### The change in volume per atom, density of states near the Fermi level and substitution energy of selected tantalum-doped crystals that contain nitrogen, as calculated

The table below collects the change in volume per atom, density of states near the Fermi level and substitution energy for 10 tantalum-doped crystals that contain nitrogen. Every value comes from a PBEsol calculation carried out in VASP.

```
crystal    crystal structure                                                                defect  change in volume (%)  DOS within 0.4 eV of the Fermi level (states/eV per atom)  substitution energy (eV)
W4MoN5                 P-6m2                                            Ta-doped, cell of 40 atoms                 0.304                                                        0.5                      -2.2
Ti2Nb2CN3             I4/mmm                                            Ta-doped, cell of 32 atoms                 0.017                                                        0.4                       0.0
Nb2Cr2CN                P4mm                                            Ta-doped, cell of 24 atoms                -0.016                                                        0.4                      -0.1
HfNbCN                   R3m                                            Ta-doped, cell of 28 atoms                -0.011                                                        0.3                       0.0
Ti2NbN3               I4/mmm                                            Ta-doped, cell of 30 atoms                 0.062                                                        0.4                       0.0
ZrTi2N3                P-3m1                                            Ta-doped, cell of 24 atoms                -1.071                                                        0.4                       1.4
Hf4CN                   Cmmm                                            Ta-doped, cell of 24 atoms                -0.934                                                        0.5                       0.2
Zr3HfN4                Pm-3m                                            Ta-doped, cell of 32 atoms                -0.528                                                        0.3                       1.8
NbW2CN2                P-6m2  Ta-doped, −2.4% biaxial strain in the (0001) plane, cell of 24 atoms                 0.007                                                        0.2                      -1.5
NbCrN                 P4/nmm                                            Ta-doped, cell of 24 atoms                 0.005                                                        0.4                       0.0
```

As a rule, though not without exceptions, the crystals whose substitution energy is higher are those whose change in volume per atom is smaller. Set against Ta-doped Nb2Cr2CN, Ta-doped Ti2Nb2CN3 breaks the pattern: with 0.0 eV its substitution energy is higher than the -0.1 eV of Ta-doped Nb2Cr2CN, but with 0.017 % its change in volume per atom is larger than the -0.016 % of Ta-doped Nb2Cr2CN.

The energies listed for the defects assume that the defects are neutral and that atoms are exchanged with the pure elements.